## Comparison of silicon vacancies by defect formation energy, outward shift of the neighbours and maximum shift of a host atom

We calculated the defect formation energy, outward shift of the neighbours and maximum shift of a host atom of 12 silicon vacancies with PBEsol in GPAW and list the results below.

```
crystal    crystal structure                                                                    defect  defect formation energy (eV)  mean outward shift of neighbours (Å)  max. shift of a host atom (Å)
Si3Ge2                  Imm2                      Si vacancy (next to 1 Ge and 3 Si), cell of 29 atoms                           2.6                                  −0.5                            2.1
Si4Ge7Sn                P3m1                                Si vacancy (site 3 of 4), cell of 47 atoms                           1.5                                  −0.5                            1.9
Si4Ge3Sn                P3m1                      Si vacancy (next to 1 Si and 3 Sn), cell of 31 atoms                           1.1                                  −0.3                            0.4
Si3Ge                    R3m                      Si vacancy (next to 1 Ge and 3 Si), cell of 27 atoms                           3.5                                  −0.3                            0.4
SiGe             zinc blende                                              Si vacancy, cell of 53 atoms                           2.1                                  −0.2                            0.2
ZrBeSi                  Cmcm  Si vacancy, +0.75% biaxial strain in the (10-10) plane, cell of 23 atoms                           3.8                                  −0.1                            0.2
ZrSi                    Cmcm                                              Si vacancy, cell of 23 atoms                           3.1                                   0.0                            0.1
FeSiAs          half-Heusler                                              Si vacancy, cell of 23 atoms                           1.3                                   0.0                            0.0
NbInSi2O8              I-4m2                                Si vacancy (site 2 of 2), cell of 35 atoms                          14.2                                   0.1                            0.2
Si7SnC8                   Pm                                Si vacancy (site 4 of 7), cell of 31 atoms                           7.4                                   0.2                            0.3
MoSi2C3                 P3m1                                Si vacancy (site 4 of 4), cell of 47 atoms                           5.8                                   0.2                            0.2
Si5GeN8                 R-3m                                Si vacancy (4-fold site), cell of 27 atoms                          10.2                                   0.2                            0.2
```

The lowest defect formation energy, 1.1 eV, belongs to the Si vacancy in Si4Ge3Sn, and the highest, 14.2 eV, to the Si vacancy in NbInSi2O8. Crystals with a larger outward shift of the neighbours tend to have a higher defect formation energy as well. Compared with the Si vacancy in Si3Ge, the Si vacancy in FeSiAs has a larger outward shift of the neighbours (0.0 Å against −0.3 Å) but a lower defect formation energy (1.3 eV against 3.5 eV), contrary to the trend.

Energies are for neutral defects, with the pure elements as the source and sink of exchanged atoms.